# Table of electron affinity, band gap and ionisation energy for films with (110) faces

Listed here are 9 films with (110) faces together with their electron affinity, band gap and ionisation energy, which were obtained from PBEsol calculations in Quantum ESPRESSO 7.5.

| crystal | crystal structure | film | electron affinity (eV) | band gap (eV) | ionisation energy (eV) |
|---|---|---|---|---|---|
| CsCl(110) | CsCl type | 11.5 Å | 0.959 | 4.50 | 5.462 |
| NbBO4(110) | I4_1/amd | 8.8 Å | 5.150 | 2.74 | 7.891 |
| Ga2InP3(110) | Cmc2_1 | 11.6 Å | 3.898 | 1.47 | 5.367 |
| CdSe(110) | zinc blende | 12.9 Å | 4.580 | 1.09 | 5.670 |
| Ge(110) | diamond | 8.0 Å, H-capped | 3.544 | 0.88 | 4.420 |
| Pb3TeSe2(110) | I4/mmm | 12.5 Å | 3.743 | 0.70 | 4.448 |
| Sn(110) | diamond | 9.3 Å, H-capped | 3.983 | 0.53 | 4.514 |
| PbO2(110) | rutile | 7.1 Å | 7.228 | 0.42 | 7.643 |
| Al5P3N2(110) | – | 10 Å, N at the surface | 4.546 | 0.24 | 4.782 |

At the upper end of the range of ionisation energy lies NbBO4(110) with 7.891 eV, and at the lower end Ge(110) with 4.420 eV. In most cases, a higher ionisation energy goes together with a larger electron affinity. An exception is CsCl(110): its ionisation energy (5.462 eV) is higher than that of Sn(110) (4.514 eV), yet its electron affinity, 0.959 eV, is smaller than that of Sn(110) (3.983 eV).